## Results for the birefringence, density and maximum zone-centre phonon frequency without LO shift of crystals that contain yttrium

Calculations with PBE in Quantum ESPRESSO gave the birefringence, density and maximum zone-centre phonon frequency without LO shift for 6 crystals that contain yttrium, which are tabulated below. The mean atomic mass was not a result of the calculations but followed from the chemical formula.

```
crystal    structure  mean atomic mass (u)  birefringence, extraordinary less ordinary index  density (g/cm³)  max. phonon at Γ, no LO shift (cm⁻¹)
YAuO2       P6_3/mmc                    79                                           -0.0820             7.83                                657.13
Y2Hf2O7        Fd-3m                    59                                            0.0000             7.37                                772.79
Cs2YAgF6       Fm-3m                    58                                            0.0000             4.63                                464.90
YAsO4       I4_1/amd                    38                                            0.1480             4.62                                834.33
YAlN2          P-4m2                    36                                            0.0771             4.20                                597.58
Cs2LiYCl6      Fm-3m                    57                                            0.0000             3.19                                266.77
```

Across the table, the mean atomic mass mostly decreased where the birefringence increased. The comparison of YAsO4 with YAlN2 ran counter to this: a birefringence of 0.1480 against 0.0771 came with a mean atomic mass of 38 u against 36 u, so the mean atomic mass of YAsO4 was higher. Of the crystals listed, YAsO4 had the highest birefringence (0.1480) and YAuO2 the lowest (-0.0820).